### Computed maximum shift of a host atom and defect formation energy of point defects in crystals that contain silicon

Each row is one of 6 point defects in crystals that contain silicon, and the columns give the maximum shift of a host atom and defect formation energy. The numbers are calculated, using r2SCAN as implemented in VASP.

```
crystal   crystal structure                                                           defect  max. shift of a host atom (Å)  defect formation energy (eV)
Mg2Si          antifluorite                              Mg-on-Si antisite, cell of 48 atoms                           0.09                         3.551
SrSi2                P4_132                                     Sr vacancy, cell of 23 atoms                           0.16                         2.802
TaWMoSi6               Fmm2  Si vacancy (next to 3 Mo, 5 Si, 1 Ta and 1 W), cell of 26 atoms                           0.13                         2.726
HfPdSi                 Pnma                              Pd-on-Si antisite, cell of 24 atoms                           0.15                         1.961
Ti5SiN8                 I-4                                Li interstitial, cell of 29 atoms                           0.30                        -0.017
Si2GeSn               P-4m2                              Si-on-Sn antisite, cell of 32 atoms                           0.17                        -0.294
```

- The maximum shift of a host atom is largest for the Li interstitial in Ti5SiN8 (0.30 Å) and smallest for the Mg-on-Si antisite in Mg2Si (0.09 Å).
- In general, a larger maximum shift of a host atom comes with a lower defect formation energy in this table, with some exceptions.
- One pair that breaks the pattern is the Sr vacancy in SrSi2 and the Si vacancy in TaWMoSi6. The maximum shift of a host atom of the Sr vacancy in SrSi2 is 0.16 Å and that of the Si vacancy in TaWMoSi6 is 0.13 Å, yet the defect formation energy of the Sr vacancy in SrSi2, 2.802 eV, is higher than the 2.726 eV of the Si vacancy in TaWMoSi6.

These defect energies are for neutral defects, with atoms exchanged with the pure elements.